**Table of net spin moments per atom for crystals that contain boron**

For 8 crystals that contain boron, the net spin moments per atom were calculated with LDA, using CP2K 2026.2, and are collected in the table below. Unlike the other columns, the mean atomic mass comes from the formula alone and was not calculated.

```
crystal    structure  net moment per atom (μB)  mean atomic mass (u)
CrNiB8          C2/m                      0.00                 19.72
Ti5NiPb2B       Amm2                      0.00                 80.36
MnCrB8          C2/m                      0.05                 19.34
Cr3TlB4         Pmmm                      0.07                 50.45
FeB             Pnma                      0.56                 33.33
CrBO3           R-3c                      0.60                 22.16
MnB             Pnma                      0.91                 32.87
Fe3CoB2         Fmm2                      1.00                 41.35
```

If we take only the 4 crystals that contain chromium, the mean net spin moment per atom is 0.18 μB. The crystals outside this group give a mean of 0.62 μB. In this table, the net spin moment per atom and the mean atomic mass show no clear relation to each other.